For 18 crystals with the rock-salt structure, the minimum direct gaps were calculated with PBE in FLEUR MaX-R8.1. The results are listed in the table below. The crystal structures were relaxed beforehand with PBEsol. Unlike the calculated properties, the mean atomic mass requires nothing beyond the formula.

| crystal | mean atomic mass (u) | minimum direct gap (eV) |
|---|---|---|
| LiH | 3.97 | 2.969 |
| LiF | 12.97 | 9.228 |
| KH | 20.05 | 3.440 |
| MgO | 20.15 | 4.694 |
| BeS | 20.54 | 4.288 |
| NaCl | 29.22 | 5.204 |
| KCl | 37.27 | 5.264 |
| GaN | 41.87 | 2.793 |
| NaBr | 51.45 | 4.227 |
| SrO | 51.81 | 3.381 |
| KBr | 59.50 | 4.501 |
| CaSe | 59.52 | 2.929 |
| RbCl | 60.46 | 5.056 |
| CdS | 72.23 | 1.962 |
| MgTe | 75.95 | 2.322 |
| KI | 83.00 | 4.026 |
| CsCl | 84.18 | 5.113 |
| CsI | 129.91 | 4.043 |

The minimum direct gap is largest for LiF (9.228 eV) and smallest for CdS (1.962 eV). Here the minimum direct gap and the mean atomic mass do not vary together in any recognizable way. The minimum direct gap decreases at each step of the series KCl 5.264 eV, KBr 4.501 eV, KI 4.026 eV, in which only one element changes, moving down a group of the periodic table.